Computed density and volume per atom of selected crystals of space group Imm2

Here we collect calculated density and volume per atom for 16 crystals of space group Imm2. The calculations used PBEsol and were run in Quantum ESPRESSO 7.5. No calculation was needed for the mean atomic mass, since it follows from the formula. Calculations of this kind do not tell us whether all of these crystals can actually be made, and some of them exist only on paper.

| crystal | mean atomic mass (u) | density (g/cm³) | volume per atom (Å³) |
|---|---|---|---|
| Ga2Te3 | 104 | 5.7 | 30.4 |
| Ga2InSb3 | 103 | 5.6 | 30.4 |
| Al2GaSb3 | 81 | 4.7 | 28.9 |
| Cu2SnTe3 | 105 | 6.2 | 28.2 |
| Ga2InSb2P | 88 | 5.4 | 27.3 |
| Sn5TeSe2S2 | 94 | 6.0 | 26.1 |
| Ga3SbP2 | 65 | 4.8 | 22.5 |
| Al2BAsP2 | 34 | 3.1 | 18.0 |
| AlW2Mo2S8 | 65 | 6.2 | 17.3 |
| ZrAu7Pt | 185 | 17.9 | 17.1 |
| Nb2AsP | 73 | 7.4 | 16.4 |
| Ti3Al8Mo | 38 | 4.1 | 15.3 |
| CsRbB2C14 | 23 | 2.7 | 14.1 |
| V3Co2RuSi3 | 51 | 6.1 | 13.8 |
| Al2NiCu | 44 | 5.8 | 12.6 |
| GaInCu2O4 | 47 | 6.4 | 12.2 |

Of the crystals in the table, 3 contain tellurium. Their mean volume per atom is 28.2 Å³, while the others average 18.9 Å³. The mean atomic mass and the volume per atom tend to go together in this table: a higher mean atomic mass usually comes with a larger volume per atom. ZrAu7Pt and Al2GaSb3 go against this trend. ZrAu7Pt has the higher mean atomic mass of the two (185 u against 81 u), yet its volume per atom (17.1 Å³) is smaller than that of Al2GaSb3 (28.9 Å³).